## Results for films that contain germanium: band gap, surface energy and ionisation energy

Here the calculated band gap, surface energy and ionisation energy are shown for 21 films that contain germanium. The values come from PBEsol calculations carried out in VASP.

```
crystal             crystal structure    film  band gap (eV)  surface energy (J/m²)  ionisation energy (eV)
Sc2Ge2Te3Se2(010)                  Cm   5.7 Å            1.1                    0.2                   4.760
GeSnSb2Te3Se2(010)                 Cm  11.8 Å            0.6                    0.2                   4.565
Ge4SnTe4Se(11-20)                 R3m   4.2 Å            0.5                    0.3                   4.532
Sc2GeTe2Se2(010)                 Imm2   8.6 Å            0.5                    0.4                   4.772
Ge3TeSeS(010)                      Cm   9.9 Å            0.6                    0.4                   4.763
BaGeO3(001)                P2_12_12_1  12.8 Å            3.5                    0.4                   5.300
Ge4SnTe2S3(11-20)                 R3m   6.0 Å            0.5                    0.4                   4.705
Li2GePbS4(100)                  I-42m   6.5 Å            2.1                    0.4                   6.366
GeSn4Te4Se(11-20)                 R3m   6.5 Å            0.3                    0.4                   4.503
GeSe2(110)                      I-42d   6.1 Å            1.4                    0.5                   5.711
MgGeO2(001)                      Pnma  10.1 Å            1.8                    0.5                   5.461
Li4SiGeO6(010)                     Cm  14.2 Å            4.1                    0.6                   6.039
CdGeP2(110)                     I-42d   6.1 Å            0.6                    0.7                   5.446
Mg4SiGe(11-20)                   R-3m   9.0 Å            0.4                    0.8                   3.868
Mg6SiGe2(001)                    Immm  20.2 Å            0.2                    0.9                   3.955
ZrGeO4(100)                      Cmmm   9.8 Å            0.6                    1.0                   7.587
HfGeO4(100)                      Cmmm   9.7 Å            0.7                    1.1                   7.764
MgGeO3(001)                      C2/c  10.2 Å            2.6                    1.1                   6.354
TiGeO4(001)                    P2_1/c   9.8 Å            2.0                    1.2                   6.826
ZnGeO3(11-20)                     R-3  10.0 Å            1.9                    1.3                   7.333
GeO2(0001)                     P3_121   5.7 Å            2.1                    1.7                   8.149
```

The ionisation energy mostly follows the band gap, so that a larger band gap tends to come with a higher ionisation energy. ZrGeO4(100) and BaGeO3(001) are one counterexample. The band gap of BaGeO3(001) (3.5 eV) is larger than that of ZrGeO4(100) (0.6 eV), but the ionisation energy of BaGeO3(001) (5.300 eV) is lower than that of ZrGeO4(100) (7.587 eV). The ionisation energy ranges from 3.868 eV for Mg4SiGe(11-20) to 8.149 eV for GeO2(0001). Taken together, the 9 crystals in the table that contain oxygen have a mean ionisation energy of 6.757 eV. For the other crystals, the mean is 4.829 eV.